# Summary of distance to the site's neighbours, density of states near the Fermi level and substitution energy across point defects in crystals that contain tantalum

I've put the distance to the site's neighbours, density of states near the Fermi level and substitution energy of 11 point defects in crystals that contain tantalum into the table below. The figures come from r2SCAN calculations run in the unnamed code.

| crystal | crystal structure | defect | mean distance to neighbours (Å) | DOS within 0.4 eV of the Fermi level (states/eV per atom) | substitution energy (eV) |
|---|---|---|---|---|---|
| Ta2WMoP4 | Amm2 | O-doped, cell of 24 atoms | 2.459 | 0.366 | −0.117 |
| TiTaAl2 | P2/m | Ge-doped, cell of 36 atoms | 2.871 | 0.784 | −0.096 |
| TaNb2C3 | Immm | Pb-doped, +2% biaxial strain in the (001) plane, cell of 30 atoms | 2.352 | 0.298 | 7.583 |
| TaNb3AsP3 | Cm | O-doped, cell of 24 atoms | 2.441 | 0.236 | −0.260 |
| Ti3TaSi4 | Pmmm | Nb-doped, cell of 32 atoms | 2.783 | 0.547 | −0.258 |
| TaAl3 | I4/mmm | Hg-doped, cell of 36 atoms | 2.861 | 0.190 | 1.548 |
| Ta2W2CN3 | P3m1 | P-doped, cell of 32 atoms | 2.319 | 0.209 | 1.514 |
| TaC | rock salt | Ti-doped, cell of 54 atoms | 2.227 | 0.279 | −1.141 |
| TaNbAsP | Imm2 | Si-doped, cell of 36 atoms | 2.591 | 0.224 | 0.973 |
| Ta5NbN3 | Cm | P-doped, cell of 27 atoms | 2.319 | 0.389 | 3.675 |
| Hf2Ta3NbC6 | Pm | O-doped, cell of 24 atoms | 2.365 | 0.238 | −3.077 |

As far as this table goes, knowing the distance to the site's neighbours of a crystal tells you little about its density of states near the Fermi level. The density of states near the Fermi level ranges from 0.190 states/eV per atom for Hg-doped TaAl3 up to 0.784 states/eV per atom for Ge-doped TiTaAl2.